**Maximum gap near the Fermi level and change in volume per atom of point defects in crystals that contain lithium**

We run r2SCAN calculations in the unnamed code on 9 point defects in crystals that contain lithium and collect their maximum gap near the Fermi level and change in volume per atom in the table below.

```
crystal	crystal structure	defect	max. gap near the Fermi level (eV)	change in volume (%)
LiNbO2	P6_3/mmc	Br-doped, cell of 32 atoms	0.6	31.201
LiO	P6_3/mmc	K-doped, cell of 32 atoms	2.6	11.570
LiGe2N3	Cmc2_1	In-doped, cell of 36 atoms	2.2	2.881
LiH3C3N3ClO3	R3m	Se-doped, cell of 56 atoms	2.8	2.216
Sr3LiSbO6	R-3c	Zn-doped, cell of 44 atoms	3.7	1.486
KLiTaNbO6	R3	Ba-doped, cell of 40 atoms	2.7	1.384
LiNbO3	R3c	12.5% Te	2.3	0.304
LiCr3O8	Pnnm	Be-doped, cell of 48 atoms	0.9	-0.695
Li3Bi	Fm-3m	S-doped, cell of 32 atoms	0.7	-2.221
```

Knowing the maximum gap near the Fermi level of a crystal here tells us little about its change in volume per atom. If we scan the change in volume per atom column, Br-doped LiNbO2 comes out on top and S-doped Li3Bi ends up at the bottom.